We ran LDA calculations in VASP for 6 films with (100) faces that contain silver. The table shows the resulting work function and surface energy.

<table>
<tr><th>crystal</th><th>crystal structure</th><th>film</th><th>work function (eV)</th><th>surface energy (J/m²)</th></tr>
<tr><td>Ag2PdSn(100)</td><td>Pmmn</td><td>7.0 Å</td><td>4.9</td><td>1.065</td></tr>
<tr><td>Ag3Sn(100)</td><td>Pmmn</td><td>7.1 Å</td><td>4.8</td><td>0.885</td></tr>
<tr><td>LiAg3(100)</td><td>I4/mmm</td><td>3.9 Å</td><td>4.4</td><td>1.142</td></tr>
<tr><td>TiAg(100)</td><td>P4/nmm</td><td>8.5 Å</td><td>4.0</td><td>1.971</td></tr>
<tr><td>SrAg2Si2(100)</td><td>I4/mmm</td><td>4.3 Å</td><td>3.9</td><td>1.184</td></tr>
<tr><td>YAg2(100)</td><td>I4/mmm</td><td>5.4 Å</td><td>3.9</td><td>1.599</td></tr>
</table>

As a rule, a higher surface energy comes with a smaller work function. There may be exceptions. Compare TiAg(100) (surface energy 1.971 J/m², work function 4.0 eV) with SrAg2Si2(100) (surface energy 1.184 J/m², work function 3.9 eV). TiAg(100) has the higher surface energy, yet the larger work function.